Formation energy, effective electron mass and minimum direct gap in a set of crystals that contain nitrogen

In the following table I have gathered the formation energy, effective electron mass and minimum direct gap of 12 crystals that contain nitrogen, which were obtained from PBEsol calculations carried out in Quantum ESPRESSO 7.5.

```
crystal     structure  formation energy (eV/atom)  electron mass (mₑ)  minimum direct gap (eV)
SrPbNF            R3m                      −1.515                0.26                      1.5
Al3BN4             Pm                      −1.264                0.39                      4.3
YScInN3          I4mm                      −1.225                0.28                      0.6
Ta3N5            Cmcm                      −1.182                0.39                      1.4
Y3Al2InN6        P31m                      −1.179                0.23                      1.3
ScAlB2N4           Pm                      −1.102                0.89                      2.4
YGaN2        I4_1/amd                      −0.932                0.41                      1.6
YInN2            C2/m                      −0.858                0.10                      0.6
Sc2Ga3InN6       P31m                      −0.841                0.22                      2.0
ScIn2B3N6        P31m                      −0.303                0.49                      1.8
Ge3N4            P31c                      −0.195                0.26                      2.3
Al5Ga5C6N2       P3m1                      −0.053                0.37                      1.0
```

The effective electron mass does not follow the formation energy in any obvious pattern across this set of crystals. The formation energy ranges from −1.515 eV/atom for SrPbNF, which has the lowest formation energy, up to −0.053 eV/atom for Al5Ga5C6N2, which has the highest formation energy.